The data set covers 14 sheets that contain germanium. For each of them it gives the mean nearest-neighbour distance and layer spacing, calculated with r2SCAN+D3(BJ) using GPAW.

```
crystal	form	mean nearest-neighbour distance (Å)	layer spacing (Å)
GeAs	2 layers	2.44	6.800
Ge2CO2	3 layers	1.83	6.094
Si3GeC2O4	2 layers	1.72	6.148
GeS2	2 layers	2.24	5.550
GeSn2Se6	2 layers	2.63	6.226
GeSe2	parallel, Se over Se	2.55	6.749
CdGeBr6	2 layers	2.53	6.155
GeSnSe2S2	2 layers	2.51	6.167
GeSnSe3S	2 layers	2.54	6.111
GeTeSe	4 layers	2.65	6.547
GeSnBi4Se8	2 layers	2.82	13.535
GeSeS	turned 180°, Se over Se	2.46	6.000
GeSn3Se8	2 layers	2.64	6.221
GeAsSe	3 layers	2.39	5.985
```

A larger mean nearest-neighbour distance usually goes with a larger layer spacing in this table, with some exceptions. One exception is GeSnSe3S: its mean nearest-neighbour distance is larger than that of GeAs (2.54 Å against 2.44 Å), yet its layer spacing is smaller, at 6.111 Å against 6.800 Å. Of all entries, GeSnBi4Se8 has the largest mean nearest-neighbour distance (2.82 Å) and Si3GeC2O4 the smallest (1.72 Å).